## Computed effective hole mass, band gap and mean nearest-neighbour distance for crystals that contain aluminium

The following 7 crystals that contain aluminium are shown with effective hole mass, band gap and mean nearest-neighbour distance. The calculations used r2SCAN and were run in VASP.

| crystal | hole mass (mₑ) | band gap (eV) | mean nearest-neighbour distance (Å) |
|---|---|---|---|
| Y2Al3BN6 (Cm) | 1.1 | 2.437 | 1.8449 |
| Al2InSi3C3N3 (P31m) | 0.8 | 3.370 | 1.8632 |
| Al5InN6 (P2/m) | 0.9 | 4.200 | 2.0322 |
| Al4GaP4N (Imm2) | 0.4 | 0.920 | 2.1869 |
| Al5Sb3Te3 (Pmm2) | 0.7 | 1.154 | 2.6306 |
| Al3GaSb4 (Cc) | 0.2 | 1.113 | 2.6682 |
| AlGaInSb3 (Pm) | 0.1 | 0.555 | 2.6908 |

In general, the larger the band gap, the larger the effective hole mass. Al2InSi3C3N3 and Y2Al3BN6 go against this. The band gap of Al2InSi3C3N3 is larger, 3.370 eV against 2.437 eV. Yet its effective hole mass is smaller, 0.8 mₑ against 1.1 mₑ. Crystals that contain gallium, 3 of them, have a mean band gap of 0.863 eV. The remaining ones have a mean of 2.790 eV. Of these crystals, Al5InN6 has the largest band gap, at 4.200 eV. AlGaInSb3 has the smallest band gap, at 0.555 eV.